Computed values of mean nearest-neighbour distance and density for crystals that contain hafnium

The 17 crystals that contain hafnium in the table below are compared by their mean nearest-neighbour distance and density, which were computed with SevenNet at the SevenNet-0 level. However, such calculations say nothing about whether all of these crystals can be made, and some exist only as theoretical structures.

```
crystal       structure  mean nearest-neighbour distance (Å)  density (g/cm³)
ZrHfCN              R3m                               2.2983            9.853
Hf2Ta3WC6            Cm                               2.2281           13.957
Hf2Nb3N5         I4/mmm                               2.2124           10.296
Zr2Hf2TiAlN6         C2                               2.1512            8.597
HfCd2SnO6            R3                               2.1085            7.881
ZrHf3O8           I-42m                               2.0619            9.164
Sc4ZrHfO10         Amm2                               2.0580            4.571
HfZn2PbO6            R3                               2.0438            8.252
HfTi2Sn3O9         P4mm                               2.0098            6.152
ZrHfSiO6           P3m1                               2.0025            7.183
HfTi2MoO8          C2/m                               1.9981            5.928
Hf2TiSnO8            P2                               1.9952            7.543
HfSiGeSnO8           P2                               1.8951            6.936
HfGe2N4              Cc                               1.8713            7.433
HfSi2GeO8            Pm                               1.8480            6.311
HfSi3O8              P3                               1.6503            2.853
HfSi3O8           P-4m2                               1.6498            2.687
```

The mean nearest-neighbour distance and the density appear to be linked, since a larger mean nearest-neighbour distance generally comes with a higher density in this set. Not all crystals fit this pattern, as the case of Sc4ZrHfO10 and HfGe2N4 shows: the mean nearest-neighbour distance of Sc4ZrHfO10 is larger (2.0580 Å against 1.8713 Å), while its density is lower (4.571 g/cm³ against 7.433 g/cm³). A useful comparison is between ZrHf3O8 and Sc4ZrHfO10: their mean nearest-neighbour distance is very similar at 2.0619 Å and 2.0580 Å, while their density is clearly different at 9.164 g/cm³ and 4.571 g/cm³.